The following table gives calculated values of refractive index and lattice parameter c for 8 crystals of space group Cm. All values were obtained with PBEsol in the unnamed code.

| crystal | long-wavelength refractive index | c (Å) |
|---|---|---|
| Li3Al2GaO6 | 1.8 | 5.437 |
| Mg2Al3GaO8 | 1.8 | 5.766 |
| MgAlGaO4 | 1.9 | 5.803 |
| Mg2AlGa3O8 | 1.9 | 5.853 |
| Pb4TeSO10 | 2.2 | 7.222 |
| ThZrTiO6 | 2.2 | 7.110 |
| K2TaNbO6 | 2.3 | 7.973 |
| Zn2SeS | 2.6 | 6.367 |

The table shows a broad tendency for the lattice parameter c to follow the refractive index: where the refractive index is higher, the lattice parameter c is usually larger too. One departure concerns Zn2SeS and Pb4TeSO10. With a refractive index of 2.6, Zn2SeS exceeds Pb4TeSO10 (2.2), while its lattice parameter c, at 6.367 Å, is smaller than that of Pb4TeSO10, at 7.222 Å. The mean refractive index is 1.9 among the 4 crystals that contain gallium and 2.3 among those that do not.